# Maximum atomic spin moment, effective hole mass and formation energy of crystals of space group R-3

For 6 crystals of space group R-3, the maximum atomic spin moment, effective hole mass and formation energy given here were calculated with PBE, using Quantum ESPRESSO.

```
crystal,max. spin moment of an atom (μB),hole mass (mₑ),formation energy (eV/atom)
Ca2LaFeO6,2.33,4.15,-2.39
Sr2LaRuO6,1.56,3.70,-2.37
CaLi3MnN3,1.36,2.79,-0.71
InFeO3,3.68,1.93,-1.35
CaLi3MnP3,1.83,1.34,-0.65
CaLi3MnAs3,2.12,0.78,-0.59
```

Crystals with a larger effective hole mass mostly have a lower formation energy. Not every pair follows the pattern. For CaLi3MnN3 and InFeO3, the effective hole masses are 2.79 mₑ and 1.93 mₑ, so CaLi3MnN3 has the larger effective hole mass, yet the formation energies are −0.71 eV/atom and −1.35 eV/atom, and the formation energy of CaLi3MnN3 is the higher one. Averaged over the 3 crystals that contain oxygen, the effective hole mass is 3.26 mₑ, compared with 1.64 mₑ for the rest. Moving one element down its group gives the series CaLi3MnN3 2.79 mₑ, CaLi3MnP3 1.34 mₑ, CaLi3MnAs3 0.78 mₑ, and along it the effective hole mass drops with each step. The effective hole mass is largest for Ca2LaFeO6 and smallest for CaLi3MnAs3, with values of 4.15 mₑ and 0.78 mₑ. These results do not establish that every crystal listed can be made. Some of them are known only from calculations.